# Films with (001) faces: calculated ionisation energy, electron affinity and band gap

The ionisation energy, electron affinity and band gap shown here for 10 films with (001) faces were obtained by calculation, with HSE06 as the method and Quantum ESPRESSO as the program. The geometry of each crystal comes from an earlier relaxation with r2SCAN.

| crystal | crystal structure | film | ionisation energy (eV) | electron affinity (eV) | band gap (eV) |
|---|---|---|---|---|---|
| ZrTiO4(001) | P2_1 | 10.2 Å | 4.844 | 1.243 | 3.600 |
| SrS(001) | rock salt | 9.0 Å | 5.124 | 1.523 | 3.601 |
| LiScO2(001) | P4_12_12 | 8.2 Å | 5.946 | 1.365 | 4.581 |
| CsAgCl2(001) | Cmcm | 11.1 Å | 6.445 | 2.316 | 4.129 |
| TiO2(001) | Pbcn | 7.3 Å | 7.696 | 4.055 | 3.641 |
| SiO2(001) | rutile | 6.7 Å | 8.007 | 3.667 | 4.340 |
| CaCl2(001) | Pnnm | 8.2 Å | 8.064 | 1.689 | 6.375 |
| CaBr2(001) | rutile | 4.4 Å | 8.169 | 2.312 | 5.857 |
| CdCl2(001) | Pnnm | 9.7 Å | 8.221 | 4.608 | 3.613 |
| CaMoO4(001) | I4_1/a | 8.5 Å | 8.528 | 3.698 | 4.830 |

The electron affinity spans from 1.243 eV for ZrTiO4(001) up to 4.608 eV for CdCl2(001). There is a tendency here: where the ionisation energy is higher, the electron affinity is mostly larger as well. The tendency does not always hold. For CaBr2(001) the ionisation energy is 8.169 eV, for TiO2(001) it is 7.696 eV. The electron affinity of CaBr2(001) is 2.312 eV, which is smaller than the 4.055 eV of TiO2(001). With ionisation energies of 8.169 eV and 8.221 eV, CaBr2(001) and CdCl2(001) are nearly level, whereas their electron affinities of 2.312 eV and 4.608 eV are not.